The Young's modulus and longitudinal speed of sound of 14 crystals of four elements were calculated with PET-OMat-S in UPET 0.3.1 and are gathered in the table that follows. Unlike the other columns, the mean atomic mass comes from the formula alone and not from the calculations.

```
crystal	structure	Young's modulus (GPa)	longitudinal speed of sound (km/s)	mean atomic mass (u)
Fe2Ni2PdPt3	Pmm2	207.4	4.223	115
Ta4V6SiSn	P-3m1	186.8	5.118	98
AlIn2B2Sb5	C222_1	70.5	4.109	89
Ta2WMoC4	Amm2	468.0	6.587	86
LiAl2AgTe4	I-4	38.5	3.432	85
SrCaLiPt	Cm	31.9	2.917	82
Nb2CrWN2	P4mm	360.8	6.760	75
Hf3Ti2WN6	Pm	342.1	6.199	75
Al3GaSb3As	Amm2	74.4	4.587	74
Hf3Co4Ni2Si6	C2/m	220.6	5.801	70
IrRuW2O8	Cmm2	250.2	6.177	66
La2AlFeO6	P4/mmm	254.4	6.384	46
ScAlFe2O6	R3	234.2	8.341	28
MgTi2CoO6	R3	190.8	7.776	27
```

The Young's modulus ranges from 31.9 GPa for SrCaLiPt to 468.0 GPa for Ta2WMoC4. On the whole, the Young's modulus follows the longitudinal speed of sound. Where the longitudinal speed of sound is higher, the Young's modulus is usually higher too. Compare MgTi2CoO6 with Hf3Ti2WN6. The former has the higher longitudinal speed of sound, 7.776 km/s against 6.199 km/s, but its Young's modulus is lower, 190.8 GPa against 342.1 GPa. ScAlFe2O6 and Ta2WMoC4 likewise run against the tendency, since ScAlFe2O6 combines the higher longitudinal speed of sound of the two, 8.341 km/s versus 6.587 km/s, with a Young's modulus of 234.2 GPa that is lower than the 468.0 GPa found for Ta2WMoC4. Separating out the 4 crystals that contain tungsten gives a mean Young's modulus of 355.3 GPa for that group and 150.9 GPa for the remainder.